Worked example on crystals of space group I4/mmm: c/a ratio and shortest interatomic distance

Using the unnamed code with PBEsol, the c/a ratio and shortest interatomic distance were calculated for each of 15 crystals of space group I4/mmm, and the table records the results.

| crystal | c/a | shortest distance (Å) |
|---|---|---|
| YNi2B2C | 2.950 | 1.49 |
| SiO2 | 0.585 | 1.61 |
| Mn3N2 | 4.241 | 1.86 |
| MgB2 | 3.133 | 1.96 |
| Be12Mo | 0.582 | 2.09 |
| KFe2As2 | 3.765 | 2.31 |
| SrCo2Ge2 | 2.694 | 2.31 |
| LaRu2P2 | 2.641 | 2.32 |
| Sr4P2O | 3.323 | 2.38 |
| Ge | 0.577 | 2.45 |
| MoSi2 | 2.451 | 2.58 |
| WSi2 | 2.440 | 2.59 |
| Al3V | 2.206 | 2.64 |
| TiAl3 | 2.241 | 2.70 |
| Cs2CaBr4 | 3.167 | 2.81 |

Comparing the columns for c/a ratio and shortest interatomic distance revealed no clear tendency in either direction. The c/a ratio was largest for Mn3N2 and smallest for Ge, with values of 4.241 and 0.577.